The following table gives the density of states near the Fermi level and net spin moment per atom of 16 single layers. The values are results of PBE calculations carried out in VASP 6.6.1.

\begin{tabular}{lrr}
\hline
crystal & DOS within 0.2 eV of the Fermi level (states/eV per atom) & net moment per atom (μB) \\
\hline
VWSe2S2 & 0.35 & 0.01 \\
ReWMo2Te8 & 0.28 & 0.07 \\
VSn3S8 & 0.33 & 0.08 \\
Hf2VSe2S4 & 0.49 & 0.12 \\
Ti2VSe2S4 & 0.49 & 0.13 \\
CoSb2Te4 & 0.50 & 0.15 \\
TiNbS4 & 0.46 & 0.17 \\
VSbSe4 & 0.66 & 0.17 \\
HfTiMoS6 & 0.46 & 0.18 \\
TiCl3 & 0.78 & 0.25 \\
VAsBr & 0.98 & 0.33 \\
VBiTe3 & 0.54 & 0.40 \\
ZnNiPCl & 0.66 & 0.41 \\
CoCuTeSe & 0.85 & 0.64 \\
MnGaBiTe4 & 0.37 & 0.64 \\
FeCl2 & 0.85 & 1.33 \\
\hline
\end{tabular}

On the whole, the net spin moment per atom is larger where the density of states near the Fermi level is higher. A departure from this is found for VSbSe4 and MnGaBiTe4. Although the density of states near the Fermi level of VSbSe4 is higher (0.66 states/eV per atom versus 0.37 states/eV per atom), its net spin moment per atom is smaller (0.17 μB versus 0.64 μB). A mean net spin moment per atom of 0.66 μB is found for the 3 crystals that contain chlorine, and of 0.24 μB for the rest. The largest net spin moment per atom belongs to FeCl2 (1.33 μB) and the smallest to VWSe2S2 (0.01 μB).